Below are the maximum gap near the Fermi level and defect formation energy of 13 point defects in crystals that contain iodine. All values come from PBE calculations run in VASP.

| crystal | crystal structure | defect | max. gap near the Fermi level (eV) | defect formation energy (eV) |
|---|---|---|---|---|
| Cs2SnI6 | Fm-3m | Cs vacancy, cell of 35 atoms | 0.3 | 4.10 |
| Li2HgI4 | P-42m | Hg vacancy, cell of 27 atoms | 1.9 | 2.31 |
| Na3LiI4 | P-43m | Cu interstitial, cell of 33 atoms | 1.6 | 2.84 |
| Ca3PI3 | Pm-3m | I-on-P antisite, cell of 28 atoms | 1.9 | 0.01 |
| Sr2H3I | P-3m1 | I vacancy, cell of 23 atoms | 0.3 | 3.50 |
| CsI | CsCl type | Cs vacancy, cell of 31 atoms | 3.7 | 3.75 |
| CuAg3I4 | P-43m | Cu vacancy, cell of 31 atoms | 1.4 | 0.11 |
| AgI | I-4m2 | Ag vacancy, +3% biaxial strain in the (001) plane, cell of 31 atoms | 1.5 | 0.67 |
| Na3ICl2 | P-3m1 | H interstitial, +2.4% biaxial strain in the (0001) plane, cell of 25 atoms | 1.3 | 2.25 |
| CaZnPI | R3m | Zn vacancy, cell of 27 atoms | 1.6 | 2.65 |
| CsRbICl | P4mm | Rb vacancy, cell of 31 atoms | 4.1 | 4.13 |
| Cs2HfI6 | Fm-3m | Hf vacancy, cell of 35 atoms | 0.6 | 6.83 |
| RbKIBr | P4/mmm | I vacancy, cell of 31 atoms | 3.3 | 3.58 |

The data give no clear connection between maximum gap near the Fermi level and defect formation energy.